Table: elastic constant C44, elastic constant C11, elastic constant C12 and maximum zone-centre phonon frequency without LO shift for crystals of space group P4mm

Here I collect 13 crystals of space group P4mm together with their elastic constant C44, elastic constant C11, elastic constant C12 and maximum zone-centre phonon frequency without LO shift. All values come from my own PBEsol calculations in the unnamed code. These calculations do not tell me whether all of these crystals can be made, and some of them exist only on paper.

```
crystal    C44 (GPa)  C11 (GPa)  C12 (GPa)  max. phonon at Γ, no LO shift (cm⁻¹)
AlRhRuW        169.5        474     111.19                                 334.9
TiCuAgW         63.6        264     126.92                                 252.3
ScTaMnCo        58.4        327     128.77                                 288.4
TiAlNiRh        88.6        244     137.12                                 362.8
Al3CoNiPt      116.0        263     138.21                                 366.6
Ti2CuRh         94.5        209     151.88                                 294.8
Nb2Si2CN       131.6        411     171.95                                 638.2
AlCoCuRu       151.1        239     181.75                                 322.4
TiAlCoPt        64.2        210     210.91                                 397.6
Hf2TaWN2        54.0        351     224.34                                 528.8
HfV3CN3        123.5        536     235.09                                 683.4
ZrTiNb2N4      107.1        535     253.97                                 615.0
TiMoCN         132.5        522     288.46                                 691.4
```

If we sort the table by maximum zone-centre phonon frequency without LO shift, TiCuAgW comes at one end with 252.3 cm⁻¹ and TiMoCN at the other with 691.4 cm⁻¹. On the whole, crystals with a higher elastic constant C12 also have a higher maximum zone-centre phonon frequency without LO shift, though the rule is not strict.

Not every pair fits. For AlCoCuRu and Al3CoNiPt the elastic constant C12 is 181.75 GPa and 138.21 GPa, the maximum zone-centre phonon frequency without LO shift 322.4 cm⁻¹ and 366.6 cm⁻¹, so AlCoCuRu has the lower maximum zone-centre phonon frequency without LO shift in spite of its higher elastic constant C12. Here is another case that does not fit. Compared with AlRhRuW, ScTaMnCo has the higher elastic constant C12, 128.77 GPa against 111.19 GPa, and still its maximum zone-centre phonon frequency without LO shift is lower: 288.4 cm⁻¹ as opposed to 334.9 cm⁻¹. Among the 5 crystals that contain nitrogen, the maximum zone-centre phonon frequency without LO shift averages 631.4 cm⁻¹. Among the others it averages 327.5 cm⁻¹.